## Films with (11-20) faces: band gap and surface energy

For 12 films with (11-20) faces, the table gives the band gap and surface energy. These are calculated values, obtained with LDA in VASP.

```
crystal          crystal structure   film  band gap (eV)  surface energy (J/m²)
SbAs(11-20)                    R3m  8.1 Å           0.00                    0.5
LaCo2Ge(11-20)                R-3m  6.1 Å           0.00                    1.6
HfTiTaN3(11-20)               P3m1  4.6 Å           0.00                    3.1
SiGe2C(11-20)                  R3m  7.1 Å           0.00                    1.1
GaAuTe2(11-20)                P3m1  6.6 Å           0.35                    0.2
GaInTe2(11-20)                R-3m  4.2 Å           0.38                    0.3
Al3BAs4(11-20)                 R3m  9.6 Å           0.47                    0.7
ZnSiAsP(11-20)                 R3m  7.7 Å           0.48                    0.8
InAlSb2(11-20)                 R3m  8.9 Å           0.71                    0.6
ZnCdPF(11-20)                P-6m2  4.0 Å           1.61                    0.4
Al5AsP4(11-20)                 R3m  3.9 Å           2.10                    0.9
BN(11-20)                 wurtzite  6.4 Å           3.46                    2.9
```

The surface energy ranges from 0.2 J/m² for GaAuTe2(11-20) up to 3.1 J/m² for HfTiTaN3(11-20). The band gap and the surface energy do not appear to be related in any clear way here.